Calculated values of density of states near the Fermi level, formation energy and density for 8 crystals of three elements are collected in the table. All calculations used LDA and were run in CP2K.

```
crystal	structure	DOS within 0.2 eV of the Fermi level (states/eV per atom)	formation energy (eV/atom)	density (g/cm³)
YCu2Pb	Heusler	0.3	-0.276	9.9
LaYTe6	Amm2	0.3	-1.035	6.9
MgGaCu2	I-4m2	0.3	-0.063	6.8
MoSO	P4/nmm	0.5	-1.115	6.1
MgPbAs2	P3m1	0.1	-0.116	5.7
AlIn3P4	Pmmm	0.3	0.102	5.3
SiGeSn	C2/m	0.1	0.073	5.0
In2BP3	P3m1	0.0	0.095	4.6
```

- The density broadly decreases as the formation energy increases across the table.
- One departure from this trend concerns YCu2Pb and MoSO. Although the formation energy of YCu2Pb is higher (−0.276 eV/atom versus −1.115 eV/atom), its density is higher (9.9 g/cm³ versus 6.1 g/cm³).
- YCu2Pb has the highest density in the table, at 9.9 g/cm³, and In2BP3 the lowest, at 4.6 g/cm³.